This table collects calculated minimum direct gaps for 9 crystals that contain oxygen, obtained with PBEsol in SIESTA 5.4.2. The crystal structures had been relaxed beforehand with a different method, PBE. Unlike the other columns, the mean atomic mass is not calculated but taken from the formula.

| crystal | structure | mean atomic mass (u) | minimum direct gap (eV) |
|---|---|---|---|
| GaInO3 | I4/mcm | 46.51 | 0.32 |
| LaTa2AgO7 | I-4m2 | 65.52 | 1.37 |
| ScNbO4 | P-4m2 | 33.64 | 2.03 |
| La2ScAlO6 | P4/mmm | 44.58 | 2.85 |
| Zr2SiSnO8 | I-4m2 | 38.10 | 3.31 |
| SiGeN2O | Cm | 28.95 | 3.40 |
| LaLuAl2O6 | P4/mmm | 46.38 | 3.58 |
| LuTaO4 | P2_1/c | 69.99 | 3.67 |
| ZrO2 | Pnma | 41.07 | 4.09 |

The largest minimum direct gap in the table belongs to ZrO2, at 4.09 eV, and the smallest to GaInO3, at 0.32 eV. In this set, the mean atomic mass does not follow the minimum direct gap in any clear way.

Whether all of these crystals can be made is not shown by the calculations. Some exist only on paper.